### Density of states near the Fermi level and defect formation energy in point defects in crystals that contain carbon

The values in the following table are the density of states near the Fermi level and defect formation energy of 8 point defects in crystals that contain carbon. I obtained them from PBE calculations carried out in VASP.

```json
[
  {"crystal": "Si2GeC", "crystal structure": "P3m1", "defect": "Si-on-Ge antisite (site 1 of 3), cell of 36 atoms", "DOS within 0.4 eV of the Fermi level (states/eV per atom)": 0.2, "defect formation energy (eV)": -0.3},
  {"crystal": "MgNi3C", "crystal structure": "Pm-3m", "defect": "C vacancy, cell of 34 atoms", "DOS within 0.4 eV of the Fermi level (states/eV per atom)": 0.7, "defect formation energy (eV)": -0.2},
  {"crystal": "HfTa3WC5", "crystal structure": "R3m", "defect": "C vacancy (site 3 of 5), cell of 29 atoms", "DOS within 0.4 eV of the Fermi level (states/eV per atom)": 0.3, "defect formation energy (eV)": 0.4},
  {"crystal": "WSiC2", "crystal structure": "P3m1", "defect": "C-on-W antisite (site 2 of 2), cell of 32 atoms", "DOS within 0.4 eV of the Fermi level (states/eV per atom)": 0.3, "defect formation energy (eV)": 2.0},
  {"crystal": "Si4GeC3", "crystal structure": "P-43m", "defect": "Si interstitial, cell of 33 atoms", "DOS within 0.4 eV of the Fermi level (states/eV per atom)": 0.1, "defect formation energy (eV)": 2.3},
  {"crystal": "Nb4CN3", "crystal structure": "Cm", "defect": "Nb vacancy (next to 1 C and 5 N), cell of 23 atoms", "DOS within 0.4 eV of the Fermi level (states/eV per atom)": 0.4, "defect formation energy (eV)": 3.4},
  {"crystal": "Ta3Nb2C5", "crystal structure": "R-3m", "defect": "Nb vacancy, cell of 39 atoms", "DOS within 0.4 eV of the Fermi level (states/eV per atom)": 0.3, "defect formation energy (eV)": 4.3},
  {"crystal": "NbC", "crystal structure": "I4/mmm", "defect": "C interstitial, +1.6% biaxial strain in the (001) plane, cell of 33 atoms", "DOS within 0.4 eV of the Fermi level (states/eV per atom)": 0.4, "defect formation energy (eV)": 5.5}
]
```

Sorting the crystals by density of states near the Fermi level brings no clear order into their defect formation energy. The highest defect formation energy in the table belongs to the C interstitial in NbC (5.5 eV), the lowest to the Si-on-Ge antisite in Si2GeC (-0.3 eV).

The defect energies are for neutral defects, with atoms exchanged with the pure elements.